# Table of crystals that contain hafnium with density of states near the Fermi level and Fermi velocity

For 7 crystals that contain hafnium I ran r2SCAN+SOC calculations in the unnamed plane-wave code. The table gives the resulting density of states near the Fermi level and Fermi velocity. Structural relaxation was done separately, with PBE. The mean atomic mass column comes straight from the formula.

\begin{tabular}{lrrr}
\hline
crystal & mean atomic mass (u) & DOS within 0.2 eV of the Fermi level (states/eV per atom) & mean Fermi velocity (×10⁵ m/s) \\
\hline
HfPdBi (I4mm) & 164.6 & 0.47 & 5.24 \\
HfPdWSi (Pmmm) & 124.2 & 0.52 & 3.29 \\
HfN (rock salt) & 96.2 & 0.30 & 10.84 \\
HfTaC2 (R-3m) & 95.9 & 0.27 & 7.77 \\
Hf2CN (P4/mmm) & 95.7 & 0.21 & 9.48 \\
HfTi3 (P4/mmm) & 80.5 & 1.61 & 2.84 \\
HfTiCN (R3m) & 63.1 & 0.30 & 6.67 \\
\hline
\end{tabular}

HfN has the highest Fermi velocity in the table, 10.84 ×10⁵ m/s. HfTi3 has the lowest, 2.84 ×10⁵ m/s. Where the density of states near the Fermi level is higher, the Fermi velocity is mostly lower. HfN and HfTaC2 go against this. HfN has the higher density of states near the Fermi level (0.30 states/eV per atom against 0.27 states/eV per atom), yet its Fermi velocity is higher: 10.84 ×10⁵ m/s against 7.77 ×10⁵ m/s.